# Survey of ionisation energy and band gap in films that contain carbon

The table lists the ionisation energy and band gap of 16 films that contain carbon, calculated with PBEsol in VASP 6.6.1.

| crystal | crystal structure | film | ionisation energy (eV) | band gap (eV) |
|---|---|---|---|---|
| Ca2Y2As2C(11-20) | P-6m2 | 4.2 Å | 2.98 | 0.158 |
| Rb2CO3(10-11) | P6_3/mcm | 4.1 Å | 3.54 | 2.792 |
| TaSi2C3(11-20) | P3m1 | 6.3 Å | 4.42 | 0.217 |
| Si3PbC4(11-20) | P3m1 | 6.5 Å | 4.46 | 0.410 |
| TiSiGeC(11-20) | P3m1 | 7.3 Å | 4.48 | 0.355 |
| Al5InSeC3S2(10-10) | – | 10 Å, In at the surface | 4.57 | 0.908 |
| B2CS(11-20) | R3m | 8.7 Å | 4.75 | 0.540 |
| Al2CS(11-20) | R3m | 3.4 Å | 4.84 | 1.801 |
| Si2Ge5C(11-20) | P3m1 | 7.5 Å | 4.85 | 0.348 |
| Se2C5O8(0001) | – | 8 Å, Se at the surface | 5.04 | 1.483 |
| Si9C(11-20) | R3m | 3.7 Å | 5.19 | 0.627 |
| Si5C(100) | Imm2 | 3.5 Å | 5.21 | 0.836 |
| KSeCN(010) | Pbcm | 13.4 Å | 5.59 | 3.622 |
| KCaCO3F(11-20) | P-6m2 | 10.2 Å | 5.79 | 4.134 |
| Si2CSO(010) | Cc | 6.2 Å | 6.47 | 3.597 |
| PbCO3(010) | – | 8 Å, O at the surface | 6.85 | 3.543 |

No crystal in the table exceeds the ionisation energy of PbCO3(010), which is 6.85 eV. None falls below that of Ca2Y2As2C(11-20), which is 2.98 eV. Crystals with a larger band gap tend to have a higher ionisation energy as well. Rb2CO3(10-11) and Si2Ge5C(11-20) depart from this. Rb2CO3(10-11) has the larger band gap (2.792 eV against 0.348 eV), yet its ionisation energy is lower (3.54 eV against 4.85 eV). The 5 crystals that contain oxygen have a mean ionisation energy of 5.54 eV, against 4.67 eV for the others.